# Band gap, density and mean nearest-neighbour distance across crystals that contain boron

The table lists the band gap, density and mean nearest-neighbour distance of 12 crystals that contain boron, calculated with vdW-DF3-opt1 in Quantum ESPRESSO 7.5. The mean atomic mass does not come from the calculations. It follows directly from the formula.

| crystal | mean atomic mass (u) | band gap (eV) | density (g/cm³) | mean nearest-neighbour distance (Å) |
|---|---|---|---|---|
| BN (Fmm2) | 12.41 | 3.4 | 2.31 | 1.449 |
| BN (P6_3/mmc) | 12.41 | 4.2 | 2.33 | 1.449 |
| AlBN2 (Pmc2_1) | 16.45 | 4.1 | 3.36 | 1.663 |
| BP (wurtzite) | 20.89 | 1.0 | 2.98 | 1.958 |
| BP (P6_3/mmc) | 20.89 | 0.6 | 2.01 | 1.854 |
| B2AsP (Cm) | 31.88 | 1.0 | 4.18 | 1.988 |
| LiAgB2S4 (I-4) | 33.08 | 2.0 | 3.59 | 2.074 |
| AlB2SbP2 (P3m1) | 38.72 | 0.4 | 3.82 | 2.130 |
| BAs (wurtzite) | 42.87 | 1.1 | 5.17 | 2.071 |
| GaB2SbP2 (P3m1) | 45.84 | 0.2 | 4.58 | 2.120 |
| InB2SbP2 (P3m1) | 53.36 | 0.0 | 4.87 | 2.165 |
| LiAgB2Se4 (I-4) | 56.54 | 1.9 | 5.20 | 2.197 |

Within one group the mean nearest-neighbour distance changes direction along the series AlB2SbP2 2.130 Å, GaB2SbP2 2.120 Å, InB2SbP2 2.165 Å. The mean nearest-neighbour distance and the mean atomic mass mostly increase together across the table. LiAgB2S4 and BAs go the other way. LiAgB2S4 has the larger mean nearest-neighbour distance, 2.074 Å against 2.071 Å, and still its mean atomic mass is lower, 33.08 u against 42.87 u.